### Crystals that contain yttrium and their minimum direct gaps

This table covers 15 crystals that contain yttrium. It gives their minimum direct gaps, calculated with r2SCAN. The program was the unnamed code. The crystal structures were relaxed beforehand with a different method, PBE. The mass column needs no calculation. The formula fixes it.

| crystal | structure | minimum direct gap (eV) | mean atomic mass (u) |
|---|---|---|---|
| YTaPb2O6 | Amm2 | 3.576 | 78.03 |
| YAgSO | I-4m2 | 1.696 | 61.21 |
| YTaO4 | P-4m2 | 3.241 | 55.64 |
| YTaO4 | P2_1 | 3.846 | 55.64 |
| YTaO4 | P2/c | 4.901 | 55.64 |
| SrY4PbO8 | Amm2 | 3.653 | 55.60 |
| Y2TaSbO8 | Cm | 4.215 | 50.71 |
| LaY3O6 | Pm | 4.504 | 50.16 |
| YGa2InN4 | Cm | 1.223 | 49.90 |
| La2YAlO6 | P4/mmm | 2.300 | 48.97 |
| Y2TaAsO8 | Cm | 3.710 | 46.81 |
| Y2TaPO8 | Cm | 3.777 | 43.14 |
| Y2TaNO8 | Cm | 0.640 | 41.73 |
| YScGa2N4 | Cm | 1.748 | 41.17 |
| Y2SiGeO7 | Cm | 4.991 | 35.50 |

No consistent relation between the mean atomic mass and the minimum direct gap appears in this set. The mean minimum direct gap is 1.204 eV for the 3 crystals that contain nitrogen, and 3.701 eV for the rest.